Below are distance to the site's neighbours and change in volume per atom of 15 point defects in crystals that contain aluminium. None of the values is measured. They were computed in GPAW 26.7.0 with PBEsol.

| crystal | crystal structure | defect | mean distance to neighbours (Å) | change in volume (%) |
|---|---|---|---|---|
| Al3SbAs2 | P3m1 | 16.7% Be | 2.3577 | −4.5 |
| HfAl | P4/mmm | 25% Nb | 2.9329 | −2.9 |
| Al4SbAs3 | P-43m | Se-doped, cell of 32 atoms | 2.5604 | −1.7 |
| Al4CoPtRu2 | P4/mmm | Fe-doped, cell of 32 atoms | 2.5099 | −0.8 |
| Al2SbAs | P-4m2 | P-doped, cell of 32 atoms | 2.4244 | −0.7 |
| SrAl4 | I4/mmm | 2.78% Ge | 2.6356 | −0.2 |
| AlP | Imm2 | S-doped, −1% biaxial strain in the (110) plane, cell of 32 atoms | 2.4278 | −0.1 |
| AlAg | R-3m | Au-doped, cell of 32 atoms | 2.8475 | 0.1 |
| AlAs | wurtzite | Se-doped, cell of 36 atoms | 2.5444 | 0.2 |
| Al3Ga2InAs6 | Cm | Ge-doped, cell of 24 atoms | 2.5306 | 1.0 |
| ZnAl2O4 | spinel | 12.5% Si | 1.8332 | 1.4 |
| Li8AlGa3Rh4 | P-43m | Hg-doped, cell of 32 atoms | 2.6830 | 2.0 |
| Al4As3P | Pmm2 | Pb-doped, cell of 32 atoms | 2.7328 | 2.2 |
| Al3BAs4 | Amm2 | Ge-doped, cell of 32 atoms | 2.5778 | 3.2 |
| Al2CoO4 | spinel | Au-doped, cell of 28 atoms | 2.1375 | 3.3 |

No crystal here exceeds HfAl with 25% Nb in distance to the site's neighbours, at 2.9329 Å. None falls below ZnAl2O4 with 12.5% Si, at 1.8332 Å. No clear trend links the distance to the site's neighbours to the change in volume per atom here.